Films with (100) faces: mean nearest-neighbour distance and surface energy

The following 10 films with (100) faces were calculated with PET-OMat-S, using UPET. For each crystal the table shows the mean nearest-neighbour distance and surface energy.

```
crystal        crystal structure    film  mean nearest-neighbour distance (Å)  surface energy (J/m²)
Pb2SeS(100)               P4/nmm   8.5 Å                                 2.83                    0.2
CoSbS(100)                Pmn2_1   3.6 Å                                 2.25                    0.6
Si2GeC(100)               Pmn2_1   6.9 Å                                 1.99                    1.1
TiPtSi2(100)              Pmn2_1   4.0 Å                                 2.46                    1.1
NiPdSiGe(100)             Pmn2_1   5.1 Å                                 2.34                    1.2
NiPdSi2(100)              Pmn2_1  11.9 Å                                 2.32                    1.3
Co2Cu4Ag(100)               C2/m  15.8 Å                                 2.47                    1.8
TiTaN(100)                  Cmmm  14.0 Å                                 2.08                    2.2
Ta2AsP(100)                 Imm2   5.1 Å                                 2.49                    2.3
Cr2Al(100)                I4/mmm   7.3 Å                                 2.44                    2.6
```

The surface energy is highest for Cr2Al(100) (2.6 J/m²) and lowest for Pb2SeS(100) (0.2 J/m²). The mean nearest-neighbour distance and the surface energy do not appear to be related in any clear way for these crystals. Although the mean nearest-neighbour distance of TiPtSi2(100) (2.46 Å) is close to that of Cr2Al(100) (2.44 Å), their surface energies differ clearly, at 1.1 J/m² and 2.6 J/m².